### Change in volume per atom, distance to the site's neighbours and substitution energy in germanium-doped crystals, calculated values

This entry gives change in volume per atom, distance to the site's neighbours and substitution energy for 13 germanium-doped crystals. The values come from PBE calculations in the unnamed plane-wave code.

| crystal | crystal structure | defect | change in volume (%) | mean distance to neighbours (Å) | substitution energy (eV) |
|---|---|---|---|---|---|
| La3Ga2In3Tl | P3 | Ge-doped, cell of 27 atoms | -0.2 | 3.1801 | -0.315 |
| SiSn | R3m | Ge-doped, cell of 30 atoms | 0.4 | 2.6723 | -0.221 |
| Ni2CuSn | Amm2 | Ge-doped, cell of 32 atoms | -1.4 | 2.6086 | -0.058 |
| AlIn4Sb3N2 | R3m | Ge-doped, cell of 30 atoms | -1.9 | 2.6597 | 0.207 |
| InAg3 | Cu3Au type | Ge-doped, cell of 32 atoms | -0.3 | 2.9684 | 0.542 |
| AlGa2In2Sb5 | R3m | Ge-doped, cell of 40 atoms | 0.6 | 2.7768 | 0.766 |
| AlGaIn2P4 | P3m1 | Ge-doped, cell of 32 atoms | 0.6 | 2.4776 | 1.643 |
| TaNbP2 | Imm2 | Ge-doped, cell of 36 atoms | 0.6 | 2.6014 | 1.753 |
| Al3AsP2 | P3m1 | Ge-doped, cell of 24 atoms | 0.4 | 2.4743 | 1.779 |
| Al4GaP5 | Imm2 | Ge-doped, cell of 30 atoms | 0.4 | 2.4336 | 2.064 |
| InN | wurtzite | Ge-doped, cell of 36 atoms | 3.8 | 2.5234 | 2.627 |
| AlInO3 | R3c | Ge-doped, cell of 40 atoms | 1.4 | 1.9560 | 4.957 |
| YSc2N3 | Cmcm | Ge-doped, cell of 24 atoms | 5.7 | 2.5508 | 5.357 |

Substitution energy and distance to the site's neighbours tend to move in opposite directions. Where the substitution energy is higher, the distance to the site's neighbours is mostly smaller. Ge-doped AlGa2In2Sb5 goes against this: its substitution energy is higher than that of Ge-doped Ni2CuSn (0.766 eV against -0.058 eV), yet its distance to the site's neighbours is larger (2.7768 Å against 2.6086 Å). The substitution energy of Ge-doped YSc2N3 is 5.357 eV, the highest here. The substitution energy of Ge-doped La3Ga2In3Tl is -0.315 eV, the lowest here.